Using VASP 6.6.1 with PBE, we calculated the mean nearest-neighbour distance, work function, maximum atomic spin moment and surface energy of 8 films that contain oxygen. The results are tabulated here.

| crystal | crystal structure | film | mean nearest-neighbour distance (Å) | work function (eV) | max. spin moment of an atom (μB) | surface energy (J/m²) |
|---|---|---|---|---|---|---|
| MoSO(110) | half-Heusler | 9.8 Å | 2.158 | 4.5 | 1.34 | 0.0 |
| TiCrO4(010) | Cmmm | 13.0 Å | 1.881 | 6.0 | 2.22 | 0.4 |
| LiFeO2(001) | I4_1/amd | 8.4 Å | 2.011 | 4.4 | 3.56 | 0.5 |
| TiNbO4(100) | I-4m2 | 7.9 Å | 1.892 | 3.8 | 0.00 | 0.6 |
| TiCoO3(0001) | R-3 | 4.7 Å | 1.866 | 5.4 | 2.43 | 0.6 |
| NbVO4(100) | I-4m2 | 7.8 Å | 1.909 | 4.5 | 1.83 | 0.6 |
| VO2(001) | P4_2/mnm | 7.1 Å | 1.836 | 4.8 | 0.99 | 1.2 |
| V2O3(0001) | R-3c | 4.8 Å | 1.835 | 3.2 | 1.90 | 1.4 |

We see no systematic dependence of maximum atomic spin moment on work function here. Among all entries, LiFeO2(001) has the largest maximum atomic spin moment at 3.56 μB, while TiNbO4(100) has the smallest at 0.00 μB.